Overview of work function, net spin moment per atom and density of states near the Fermi level in films with (001) faces

For 11 films with (001) faces, the work function, net spin moment per atom and density of states near the Fermi level were calculated with PBEsol using VASP, and the results are given below.

| crystal | crystal structure | film | work function (eV) | net moment per atom (μB) | DOS within 0.2 eV of the Fermi level (states/eV per atom) |
|---|---|---|---|---|---|
| Mg5Mn2Zn3O10(001) | – | 11 Å, Mn at the surface | 2.369 | 0.5 | 0.1 |
| FeCo3Si4(001) | – | 9 Å, Fe at the surface | 4.525 | 0.1 | 0.7 |
| MnAl2FeSn2(001) | P-4m2 | 12.0 Å | 4.556 | 0.3 | 0.7 |
| Mn2ZnS3(001) | Immm | 5.3 Å | 4.630 | 1.5 | 0.3 |
| CoCu3(001) | Cmcm | 7.0 Å | 4.690 | 0.4 | 0.9 |
| VO2(001) | P4_2/mnm | 4.2 Å | 4.784 | 0.1 | 0.4 |
| Co(001) | fcc | 12.1 Å | 4.789 | 1.7 | 1.2 |
| CoPd(001) | – | 9 Å, Pd at the surface | 4.891 | 1.1 | 1.3 |
| Ni(001) | fcc | 8.7 Å | 5.049 | 0.7 | 1.7 |
| MnCo3(001) | – | 8 Å, Mn at the surface | 5.072 | 1.9 | 1.3 |
| FeNi2(001) | P2/m | 18.1 Å | 5.120 | 1.3 | 1.0 |

Most crystals with a higher density of states near the Fermi level also show a larger work function, although the pattern is not strict. CoPd(001) has a higher density of states near the Fermi level than FeNi2(001) (1.3 states/eV per atom against 1.0 states/eV per atom), yet its work function is smaller: 4.891 eV against 5.120 eV. The mean work function is 4.157 eV among the 4 crystals that contain manganese and 4.835 eV among the others. Of all entries, FeNi2(001) has the largest work function, 5.120 eV, and Mg5Mn2Zn3O10(001) the smallest, 2.369 eV.